This page collects the calculated elastic constant C11, Young's modulus and maximum zone-centre phonon frequency without LO shift of 9 crystals that contain aluminium, obtained with optB86b-vdW in VASP 6.6.1.

| crystal | structure | C11 (GPa) | Young's modulus (GPa) | max. phonon at Γ, no LO shift (cm⁻¹) |
|---|---|---|---|---|
| Sc2AlN3 | P-3m1 | 442.4 | 377.02 | 698.23 |
| AlN | zinc blende | 287.2 | 303.01 | 649.00 |
| Al4PN3 | P-43m | 224.1 | 214.82 | 583.46 |
| AlP | zinc blende | 127.4 | 119.02 | 432.02 |
| LiAl | Fd-3m | 70.5 | 83.05 | 363.27 |
| AlAs | zinc blende | 105.1 | 98.28 | 350.57 |
| AlCo | CsCl type | 291.1 | 282.75 | 333.36 |
| KNaAl2Ge2 | P4mm | 50.9 | 27.53 | 315.30 |
| AlSb | zinc blende | 78.0 | 72.01 | 309.27 |

At 698.23 cm⁻¹, the maximum zone-centre phonon frequency without LO shift of Sc2AlN3 is the highest in the table. At 309.27 cm⁻¹, that of AlSb is the lowest. Crystals with a higher maximum zone-centre phonon frequency without LO shift mostly have a higher Young's modulus as well.

AlP goes against this: its maximum zone-centre phonon frequency without LO shift is higher than that of AlCo (432.02 cm⁻¹ against 333.36 cm⁻¹), yet its Young's modulus is lower (119.02 GPa against 282.75 GPa). Averaged over the 3 crystals that contain nitrogen, the maximum zone-centre phonon frequency without LO shift is 643.56 cm⁻¹. For the others it is 350.63 cm⁻¹. Down the group, the maximum zone-centre phonon frequency without LO shift falls step by step: AlN 649.00 cm⁻¹, AlP 432.02 cm⁻¹, AlAs 350.57 cm⁻¹, AlSb 309.27 cm⁻¹.